**Computed maximum atomic spin moments across crystals that contain strontium**

Calculated maximum atomic spin moments for 7 crystals that contain strontium (r2SCAN, VASP). These calculations use geometries relaxed earlier with PBE+U. The column of mean atomic mass was worked out from the formulae, not calculated.

| crystal | max. spin moment of an atom (μB) | mean atomic mass (u) |
|---|---|---|
| SrMn4Cr3O12 (Im-3) | 3.6 | 32.77 |
| SrMn7O12 (Im-3) | 3.9 | 33.21 |
| Sr4LaMn5O13 (Pm) | 3.7 | 42.26 |
| Sr2La2V4O11 (P1) | 1.8 | 43.83 |
| SrLuNi2O5 (Pmma) | 1.3 | 51.11 |
| SrLa3VO8 (Cmcm) | 0.0 | 52.56 |
| Sr3LuFeO6 (R-3c) | 4.1 | 53.61 |

Sr3LuFeO6 has the largest maximum atomic spin moment, at 4.1 μB. SrLa3VO8 has the smallest, at 0.0 μB. In this table the maximum atomic spin moment and the mean atomic mass show no clear relation.